## Maximum atomic spin moment and density of states near the Fermi level calculated for crystals that contain manganese

The table lists the maximum atomic spin moment and density of states near the Fermi level of 11 crystals that contain manganese, calculated with RPBE in Quantum ESPRESSO 7.5. Structural relaxation was done separately, with PBE, before these calculations.

```
crystal             max. spin moment of an atom (μB)  DOS within 0.2 eV of the Fermi level (states/eV per atom)
Mn2Co3Pt3 (P-4m2)                               3.43                                                        1.3
MnNi3 (Cu3Au type)                              3.21                                                        0.9
Mn2ZnCu (P4/mmm)                                3.39                                                        0.9
MnCoPd3Pt3 (Pmm2)                               3.94                                                        1.1
Mn2Co3Ni3 (P-4m2)                               2.90                                                        1.4
Mn2ZnAg (P4/mmm)                                3.48                                                        0.9
Mn2ZnAu (P4/mmm)                                3.71                                                        0.6
Mn2ZnCd (P4/mmm)                                3.29                                                        0.8
MnFe3CoPd3 (Pmm2)                               3.71                                                        0.9
MnAgP (P-62m)                                   4.00                                                        0.7
MnNiP (P-62m)                                   2.46                                                        0.7
```

Within this set, knowing the maximum atomic spin moment of a crystal says little about its density of states near the Fermi level. A mean density of states near the Fermi level of 1.2 states/eV per atom is found for the 4 crystals that contain cobalt, against 0.8 states/eV per atom for the remaining ones.